# Calculated longitudinal speed of sound and volume per atom of crystals that contain niobium

For 10 crystals that contain niobium, we calculated the longitudinal speed of sound and volume per atom with PBEsol, using ABINIT 10.8.3, and collect the results in the following table.

\begin{tabular}{lrr}
\hline
crystal & longitudinal speed of sound (km/s) & volume per atom (Å³) \\
\hline
TaNb (CsCl type) & 4.5 & 17.6 \\
TaNbW2 (F-43m) & 4.8 & 16.5 \\
Nb2PbO6 (P-31m) & 5.0 & 14.3 \\
TaNbIr6 (Fm-3m) & 5.7 & 14.7 \\
NbMo (CsCl type) & 6.0 & 16.3 \\
KNbO3 (R3m) & 6.4 & 12.8 \\
TaNbAl6 (Cmmm) & 7.0 & 15.6 \\
NbGaO4 (P2/c) & 7.2 & 10.6 \\
NbAlO4 (P2/c) & 8.1 & 10.0 \\
NbC (rock salt) & 8.8 & 11.0 \\
\hline
\end{tabular}

Of all entries, NbC shows the highest longitudinal speed of sound, at 8.8 km/s, while TaNb shows the lowest longitudinal speed of sound, at 4.5 km/s. In most cases, a larger volume per atom goes together with a lower longitudinal speed of sound. The trend does not hold for NbMo and Nb2PbO6. Although NbMo has the larger volume per atom of the two (16.3 Å³ against 14.3 Å³), its longitudinal speed of sound is higher than that of Nb2PbO6 (6.0 km/s against 5.0 km/s).